### A table of density and volume per atom for crystals of space group P6/mmm that contain silicon

This table gives calculated values of density and volume per atom for 11 crystals of space group P6/mmm that contain silicon. The calculations were done with PBE in VASP 6.6.1.

| crystal | density (g/cm³) | volume per atom (Å³) |
|---|---|---|
| WSiGe4 | 8.1 | 17.1 |
| Si3Bi | 5.6 | 21.6 |
| TaWSi4 | 5.2 | 25.5 |
| CoSi2 | 5.1 | 12.5 |
| SiGe2N | 4.4 | 17.8 |
| TiSi5 | 3.6 | 14.5 |
| BeSi2Br | 3.4 | 17.6 |
| SiB4C | 2.9 | 7.9 |
| ScSiC3 | 2.6 | 13.7 |
| LuBeSi4 | 2.5 | 32.3 |
| Si2GeC3 | 2.5 | 18.6 |

The mean density is 2.7 g/cm³ for the 3 crystals that contain carbon, and 4.7 g/cm³ for those that do not. There is no clear link between the volume per atom and the density among these crystals. Remember that the density of a crystal is the mean atomic mass divided by the volume per atom. When the mass is given in u and the volume in Å³, the factor 1.6605 converts the answer to g/cm³.

As a rule, PBE gives volumes a little above the measured ones, and therefore densities a little below them.